Table of maximum zone-centre phonon frequency without LO shift, mean nearest-neighbour distance and electronic permittivity for crystals of two elements

For 7 crystals of two elements, the maximum zone-centre phonon frequency without LO shift, mean nearest-neighbour distance and electronic permittivity were calculated with PBEsol in VASP 6.6.1. The results are listed in the table below.

```json
[
  {"crystal": "BeF2", "structure": "P6_222", "max. phonon at Γ, no LO shift (cm⁻¹)": 870, "mean nearest-neighbour distance (Å)": 1.5505, "electronic relative permittivity": 1.8},
  {"crystal": "GeO2", "structure": "Fd-3m", "max. phonon at Γ, no LO shift (cm⁻¹)": 1084, "mean nearest-neighbour distance (Å)": 1.7186, "electronic relative permittivity": 2.4},
  {"crystal": "GeO2", "structure": "I-42d", "max. phonon at Γ, no LO shift (cm⁻¹)": 895, "mean nearest-neighbour distance (Å)": 1.7539, "electronic relative permittivity": 2.8},
  {"crystal": "SrO", "structure": "P6_3/mmc", "max. phonon at Γ, no LO shift (cm⁻¹)": 321, "mean nearest-neighbour distance (Å)": 2.4517, "electronic relative permittivity": 3.4},
  {"crystal": "BaS", "structure": "P6_3/mmc", "max. phonon at Γ, no LO shift (cm⁻¹)": 184, "mean nearest-neighbour distance (Å)": 3.0641, "electronic relative permittivity": 4.0},
  {"crystal": "Ge3N4", "structure": "I-43d", "max. phonon at Γ, no LO shift (cm⁻¹)": 834, "mean nearest-neighbour distance (Å)": 1.8476, "electronic relative permittivity": 5.7},
  {"crystal": "ZnS", "structure": "P6_222", "max. phonon at Γ, no LO shift (cm⁻¹)": 336, "mean nearest-neighbour distance (Å)": 2.3558, "electronic relative permittivity": 7.9}
]
```

No crystal in the table exceeds the electronic permittivity of ZnS, which is 7.9, and none falls below that of BeF2, which is 1.8. Crystals with a larger mean nearest-neighbour distance tend to have a higher electronic permittivity. SrO and Ge3N4 run against this tendency. Although the mean nearest-neighbour distance of SrO is larger, 2.4517 Å as against 1.8476 Å, its electronic permittivity (3.4) is lower than that of Ge3N4 (5.7). The 3 crystals that contain oxygen have a mean electronic permittivity of 2.9. For the others the mean is 4.9.